Calculated minimum direct gaps for crystals that contain germanium

In this experiment 9 crystals that contain germanium were calculated with HSE06@PBE in GPAW 26.7.0, and their minimum direct gaps are set out below. No relaxation was performed at this stage. The structures had already been relaxed with PBEsol. Mean atomic masses were obtained from the formulae rather than computed.

| crystal | structure | minimum direct gap (eV) | mean atomic mass (u) |
|---|---|---|---|
| K2GeF6 | P-3m1 | 8.51 | 29.42 |
| Si3GeC2 | C222_1 | 0.97 | 30.15 |
| GeC | zinc blende | 4.57 | 42.32 |
| Mg4GeSnO8 | P3m1 | 4.40 | 29.75 |
| Si9Ge | Imm2 | 1.38 | 32.54 |
| Si3GeO8 | P-4 | 7.11 | 23.74 |
| Si2Ge | Imma | 1.54 | 42.93 |
| Na2GeO2 | P2_12_12_1 | 3.68 | 30.12 |
| Ba2GeTe3 | P-3m1 | 1.10 | 121.68 |

K2GeF6 shows the largest minimum direct gap in the table (8.51 eV), Si3GeC2 the smallest (0.97 eV). The mean atomic mass and the minimum direct gap broadly run against each other: crystals whose mean atomic mass is higher mostly have a smaller minimum direct gap. An exception is Si2Ge: its mean atomic mass is higher than that of Si3GeC2 (42.93 u against 30.15 u), yet its minimum direct gap is larger (1.54 eV against 0.97 eV). GeC and Si2Ge are close in mean atomic mass, at 42.32 u and 42.93 u, yet distinctly apart in minimum direct gap, at 4.57 eV and 1.54 eV.